Calculated minimum optical phonon frequency and maximum zone-centre phonon frequency without LO shift of crystals that contain selenium

This brief covers 11 crystals that contain selenium. Their minimum optical phonon frequency and maximum zone-centre phonon frequency without LO shift, as listed in the table, were calculated with PBEsol in VASP. The mean atomic mass requires no calculation beyond the formula and is given for reference.

| crystal | structure | min. optical phonon at Γ (cm⁻¹) | max. phonon at Γ, no LO shift (cm⁻¹) | mean atomic mass (u) |
|---|---|---|---|---|
| Ge4TeSe3 | R3m | 52.0 | 143.37 | 81.88 |
| Sn2PbSe2S | P-3m1 | 45.2 | 197.03 | 105.77 |
| K4SrSe2I2 | P4/mmm | -63.2 | 207.24 | 72.86 |
| HgSe | P3_121 | 25.6 | 209.91 | 139.78 |
| Cd6TeSe3S2 | P31m | 33.9 | 275.53 | 91.92 |
| Na4Mg2SeS3 | Fmm2 | 96.9 | 327.12 | 31.57 |
| AlCuSe2 | R-3m | 74.3 | 372.87 | 62.12 |
| Mg3SeS2 | P-6m2 | 59.7 | 376.38 | 36.00 |
| LiCoSeO | R3m | 180.8 | 399.74 | 40.21 |
| ZrHfSeO3 | Pmm2 | 53.2 | 609.23 | 66.11 |
| CaSeO4 | F-43m | -248.4 | 879.53 | 30.51 |

The maximum zone-centre phonon frequency without LO shift ranges from 143.37 cm⁻¹ for Ge4TeSe3 to 879.53 cm⁻¹ for CaSeO4. In general, the maximum zone-centre phonon frequency without LO shift is lower where the mean atomic mass is higher, although the trend is not strict.

The tendency does not hold for ZrHfSeO3 and Na4Mg2SeS3. Although ZrHfSeO3 has a higher mean atomic mass (66.11 u, against 31.57 u for Na4Mg2SeS3), its maximum zone-centre phonon frequency without LO shift of 609.23 cm⁻¹ is higher than the 327.12 cm⁻¹ of Na4Mg2SeS3. The comparison of HgSe with Ge4TeSe3 yields a further exception. Of the two, HgSe has the higher mean atomic mass, 139.78 u as opposed to 81.88 u. Its maximum zone-centre phonon frequency without LO shift, however, is higher: 209.91 cm⁻¹ for HgSe against 143.37 cm⁻¹ for Ge4TeSe3. The 3 crystals that contain oxygen have a mean maximum zone-centre phonon frequency without LO shift of 629.50 cm⁻¹, compared with 263.68 cm⁻¹ for the rest.

A negative number among the phonon frequencies below stands for an imaginary frequency, which marks the structure as unstable in its present form.